The table below holds 10 crystals of three elements. Its columns give the density and volume per atom. The values come from calculations with PET-OMat-S+D3(BJ) in UPET.

| crystal | structure | density (g/cm³) | volume per atom (Å³) |
|---|---|---|---|
| Hf2SN2 | P-3m1 | 9.90 | 13.995 |
| GaIn2N3 | P3m1 | 6.59 | 14.337 |
| ScAgSe2 | P2_12_12_1 | 6.03 | 21.378 |
| Cd4Te3Se | Cm | 5.71 | 33.146 |
| In2PN | Pmn2_1 | 5.68 | 20.068 |
| LaYSe3 | Pnma | 5.61 | 27.491 |
| Mg2CdO3 | Immm | 5.36 | 10.802 |
| CsPbI3 | P4/mbm | 4.99 | 48.009 |
| LiAlC | half-Heusler | 2.67 | 9.534 |
| AlBP2 | R3m | 2.64 | 15.679 |

The highest density in the table is that of Hf2SN2. The lowest is that of AlBP2. In this table, knowing the density of a crystal tells us little about its volume per atom.

One rule links the quantities. Density equals mean atomic mass over volume per atom. In u and Å³, a factor of 1.6605 converts the result to g/cm³. The mean density is 7.39 g/cm³ for the 3 crystals that contain nitrogen. It is 4.72 g/cm³ for the others.